Calculations with PBEsol, carried out in the unnamed plane-wave code, provide the product of resistivity and mean free path, phonon-limited resistivity at 300 K, Fermi velocity and electron mean free path at 300 K of the 13 crystals of three elements listed in the table below.

| crystal | structure | resistivity × mean free path (×10⁻¹⁶ Ω m²) | resistivity from phonons at 300 K (μΩ cm) | mean Fermi velocity (×10⁵ m/s) | electron mean free path at 300 K (nm) |
|---|---|---|---|---|---|
| InCuPd2 | I4/mmm | 10.9 | 3.4 | 10.20 | 33.55 |
| AlCu2Pt | I-4m2 | 9.2 | 6.7 | 7.89 | 15.42 |
| TaWMo | P3m1 | 8.4 | 4.3 | 7.53 | 20.39 |
| InAu2Pd | P4/mmm | 9.5 | 12.5 | 6.83 | 8.50 |
| NiCu2Ag | I4/mmm | 9.2 | 2.6 | 5.71 | 37.49 |
| Ta2GaC | R3m | 12.7 | 16.0 | 5.44 | 8.54 |
| AlCu2Ru | F-43m | 13.2 | 8.6 | 5.13 | 15.69 |
| ZrHfN2 | P-6m2 | 13.2 | 14.8 | 4.92 | 9.75 |
| Zr2CN | P-3m1 | 13.9 | 27.7 | 4.88 | 5.70 |
| NbMoN2 | Pmm2 | 10.6 | 17.6 | 4.68 | 6.87 |
| Al2RhIr | Heusler | 16.9 | 5.2 | 4.44 | 56.71 |
| NbAlC2 | P3m1 | 31.7 | 61.7 | 3.95 | 7.12 |
| V2AlC | R3m | 11.9 | 16.3 | 3.24 | 8.08 |

Among these crystals, the Fermi velocity is highest for InCuPd2 (10.20 ×10⁵ m/s) and lowest for V2AlC (3.24 ×10⁵ m/s). A tendency can be observed for the phonon-limited resistivity at 300 K to be lower in crystals whose Fermi velocity is higher, though not without exceptions. The tendency does not hold for Ta2GaC and Al2RhIr. The Fermi velocity is 5.44 ×10⁵ m/s for Ta2GaC and 4.44 ×10⁵ m/s for Al2RhIr, but the phonon-limited resistivity at 300 K of Ta2GaC, 16.0 μΩ cm, is higher than the 5.2 μΩ cm of Al2RhIr.